**Crystals of space group R-3m: elastic constant C44, transverse speed of sound and elastic constant C12**

We report the elastic constant C44, transverse speed of sound and elastic constant C12 of 18 crystals of space group R-3m. The values were obtained from PET-OMat-S calculations in UPET 0.3.1. The mean atomic mass in the table is not a result of the calculations. It follows directly from the chemical formula. Whether all of these crystals can be made is not settled by such calculations. Some of them exist only on paper.

```
crystal     C44 (GPa)  mean atomic mass (u)  transverse speed of sound (km/s)  C12 (GPa)
Hf2Ta3N5       165.46                    97                               2.4      206.8
Zr4HfN5        159.39                    61                               3.9      143.3
Zr3V2CN4       144.36                    44                               4.4      150.2
Hf2PN          140.28                   100                               3.1      110.9
CrW4           128.01                   157                               2.7      190.0
Al4CoNiRu2     100.84                    53                               3.9      114.3
TaNiSi4         85.16                    59                               3.1      105.7
HfVGe2          83.88                    94                               1.9       87.8
Y2ScInN4        83.32                    49                               4.0       98.3
Al2AsP          55.58                    40                               3.6       59.8
In2Co3Te2       49.33                    95                               2.2       51.8
Al2Co2Ag        47.24                    56                               2.7      106.5
GdLuTe2         46.77                   147                               1.6       33.6
ZnPdO2          43.32                    51                               2.7       85.2
LiVSe2          28.71                    54                               1.9       56.5
Y4InAgHg2       19.80                   122                               1.6       46.4
Hg2TeS          15.50                   140                               1.2       41.7
Cu2PI           14.20                    71                               1.8       49.5
```

Across the table, the elastic constant C12 spans from 33.6 GPa for GdLuTe2 up to 206.8 GPa for Hf2Ta3N5. Crystals with a higher elastic constant C44 tend to have a higher elastic constant C12 as well. HfVGe2 and Al2Co2Ag run against this tendency. HfVGe2 has the higher elastic constant C44 of the two (83.88 GPa against 47.24 GPa), yet its elastic constant C12 is lower (87.8 GPa against 106.5 GPa). In2Co3Te2 and ZnPdO2 likewise run against the tendency. With 49.33 GPa, In2Co3Te2 has a higher elastic constant C44 than ZnPdO2, which has 43.32 GPa. Nevertheless, the elastic constant C12 of In2Co3Te2 is lower: 51.8 GPa versus 85.2 GPa. Separating the 3 crystals that contain tellurium from the rest gives mean elastic constant C12 values of 42.4 GPa and 107.4 GPa, respectively. Al2Co2Ag and GdLuTe2 have nearly the same elastic constant C44, 47.24 GPa and 46.77 GPa, but their elastic constant C12 differs clearly, 106.5 GPa against 33.6 GPa.